**Calculated outward shift of the neighbours and maximum shift of a host atom for point defects in crystals that contain oxygen**

The table below holds calculated values of outward shift of the neighbours and maximum shift of a host atom for 10 point defects in crystals that contain oxygen. All of them come from PBEsol runs in VASP 6.6.1.

\begin{tabular}{lrrrr}
\hline
crystal & crystal structure & defect & mean outward shift of neighbours (Å) & max. shift of a host atom (Å) \\
\hline
MgIn4CdO8 & F-43m & O vacancy (next to 1 Cd and 3 In), cell of 27 atoms & -0.1 & 0.417 \\
Sr2TiMnO6 & Fm-3m & Ti-on-Sr antisite, cell of 40 atoms & -0.1 & 0.430 \\
LiInO2 & I4\_1/amd & Li-on-In antisite, +1.2\% biaxial strain in the (001) plane, cell of 32 atoms & 0.0 & 0.256 \\
CaIrO3 & Cmcm & Ca vacancy, cell of 29 atoms & 0.1 & 0.154 \\
LiTaO3 & R3c & Li vacancy, cell of 39 atoms & 0.1 & 0.136 \\
Na3Ag3I2O2 & P-4m2 & Ag vacancy (10-fold site), cell of 29 atoms & 0.1 & 0.135 \\
SnSiO4 & Cmmm & Sn vacancy, +1.5\% biaxial strain in the (001) plane, cell of 23 atoms & 0.1 & 0.360 \\
Mg2TaMoO6 & R3 & Mo vacancy, cell of 39 atoms & 0.2 & 0.283 \\
AlGaO3 & R-3 & Al vacancy, cell of 39 atoms & 0.2 & 0.287 \\
BaSrTi2O6 & Pmm2 & Sr-on-Ti antisite, cell of 30 atoms & 0.2 & 0.785 \\
\hline
\end{tabular}

The maximum shift of a host atom ranges from 0.135 Å for the Ag vacancy in Na3Ag3I2O2 to 0.785 Å for the Sr-on-Ti antisite in BaSrTi2O6. Knowing the maximum shift of a host atom tells us little about the outward shift of the neighbours here.